## Calculated lattice parameters a of crystals of space group P4/mmm that contain mercury

Calculations with CP2K at the PBE level furnish the lattice parameters a of the 8 crystals of space group P4/mmm that contain mercury collected in the following table. Unlike the other columns, the mean atomic mass is fixed by the formula alone and was not calculated.

```
crystal	mean atomic mass (u)	a (Å)
GaNi3Hg2	107.83	2.998
HgPt	197.84	3.024
NiHg	129.64	3.173
CdHgO2	86.25	3.452
NiCu2Hg	96.59	3.796
MgHgTeSe	107.87	4.148
CdHg3Te2S2	129.19	4.185
Hg2TeS	140.21	4.191
```

Of the crystals in the table, Hg2TeS has the largest lattice parameter a, at 4.191 Å, and GaNi3Hg2 the smallest, at 2.998 Å. The mean atomic mass does not appear to follow the lattice parameter a in any consistent way here. Averaged over the 3 crystals that contain tellurium, the lattice parameter a is 4.175 Å, compared with 3.289 Å for the others. Although the lattice parameter a of GaNi3Hg2, 2.998 Å, is close to that of HgPt, 3.024 Å, their mean atomic masses differ markedly, at 107.83 u and 197.84 u.